## Computed band gap and effective electron mass for a set of crystals that contain oxygen

We compute the band gap and effective electron mass of 8 crystals that contain oxygen with GLLB-SC, using GPAW, and collect the results in the table below. We relax all crystal structures with PBE before these calculations. The mean atomic mass column reflects the composition only and is not a result of the calculations.

```
crystal,structure,band gap (eV),electron mass (mₑ),mean atomic mass (u)
KSrCO3F,P-6m2,8.772,0.65,29
ScGaO3,R32,6.272,0.45,33
Na2OsO4,P-62m,1.005,8.55,43
GaInO3,R3c,3.343,0.23,47
AgNbO3,R-3,4.427,1.15,50
TlClO4,F-43m,8.622,0.88,51
BaZrO3,I4/mcm,6.108,0.60,55
Ba2TeO,P3m1,3.509,0.43,105
```

We find no clear trend linking the effective electron mass to the mean atomic mass across these crystals. The table spans effective electron mass values between 0.23 mₑ, for GaInO3, and 8.55 mₑ, for Na2OsO4.